Calculated density, volume per atom and density of states near the Fermi level of crystals that contain nickel

This table shows the density, volume per atom and density of states near the Fermi level of 12 crystals that contain nickel. None of the values is measured: all were calculated in VASP with MS2.

| crystal | density (g/cm³) | volume per atom (Å³) | DOS within 0.2 eV of the Fermi level (states/eV per atom) |
|---|---|---|---|
| Ni3Si (Cu3Au type) | 8.243 | 10.28 | 0.55 |
| FeNi (R-3m) | 8.737 | 10.88 | 0.87 |
| Ni2Ru (Amm2) | 10.546 | 11.47 | 1.34 |
| TiAl2CoNi2 (Amm2) | 6.279 | 12.26 | 0.59 |
| Al3Ni2Pt (P4/mmm) | 8.685 | 12.54 | 0.38 |
| NiCu2Sn (Heusler) | 9.622 | 13.14 | 0.41 |
| NbAl3Ni2 (P4/mmm) | 6.069 | 13.28 | 0.39 |
| Al2Ni (CdI2 type) | 4.639 | 13.44 | 0.40 |
| Ni2Pt2Si3Ge (Pm) | 10.130 | 13.62 | 0.23 |
| Al2Ni (antifluorite) | 4.197 | 14.86 | 0.42 |
| In3Ni2 (P-3m1) | 8.887 | 17.26 | 0.33 |
| Lu3Ga5Ni (P-62m) | 9.769 | 17.61 | 0.24 |

Of all the crystals listed, Ni2Ru has the highest density of states near the Fermi level, at 1.34 states/eV per atom. The lowest density of states near the Fermi level belongs to Ni2Pt2Si3Ge, at 0.23 states/eV per atom. Crystals with a larger volume per atom tend to have a lower density of states near the Fermi level. We should not read too much into this tendency. For Al2Ni (antifluorite) the volume per atom is 14.86 Å³ and for Al3Ni2Pt it is 12.54 Å³, so Al2Ni (antifluorite) has the larger volume per atom. Its density of states near the Fermi level, however, is higher, at 0.42 states/eV per atom against 0.38 states/eV per atom.